## Data set: formation energy and mean nearest-neighbour distance of crystals of space group R32

What follows is a table of formation energy and mean nearest-neighbour distance for 13 crystals of space group R32, computed with the unnamed plane-wave code at the HSE06 level. Unlike the other columns, the mean atomic mass is not calculated in these runs. It is derived from the formula alone.

```
crystal    formation energy (eV/atom)  mean atomic mass (u)  mean nearest-neighbour distance (Å)
Ag5Sn                          −0.013                 109.7                               2.9545
Au5Sn                          −0.044                 183.9                               2.9340
In5Au6Bi                       −0.209                 163.7                               2.8081
Pd5Sn                          −0.479                 108.5                               2.7922
TaAl5                          −0.237                  52.6                               2.7385
Cu5Sn                          −0.018                  72.7                               2.6410
InCu5                          −0.013                  72.1                               2.6358
Nb3Al2Mo3                      −0.259                  77.6                               2.5909
Al2W3Mo3                       −0.153                 111.7                               2.5418
TaNb2N3                        −1.295                  68.1                               2.2130
TaW2N3                         −0.440                  98.4                               2.1896
LaYGa2O6                       −2.779                  46.3                               2.0351
LaLuGa2O6                      −2.740                  54.9                               2.0293
```

Across the table, crystals with a higher formation energy tend to have a larger mean nearest-neighbour distance as well, although the trend is not strict. Set against Pd5Sn, Al2W3Mo3 breaks the pattern: with −0.153 eV/atom its formation energy is higher than the −0.479 eV/atom of Pd5Sn, but with 2.5418 Å its mean nearest-neighbour distance is smaller than the 2.7922 Å of Pd5Sn. Of all entries, Ag5Sn has the largest mean nearest-neighbour distance, at 2.9545 Å, while LaLuGa2O6 has the smallest mean nearest-neighbour distance, at 2.0293 Å.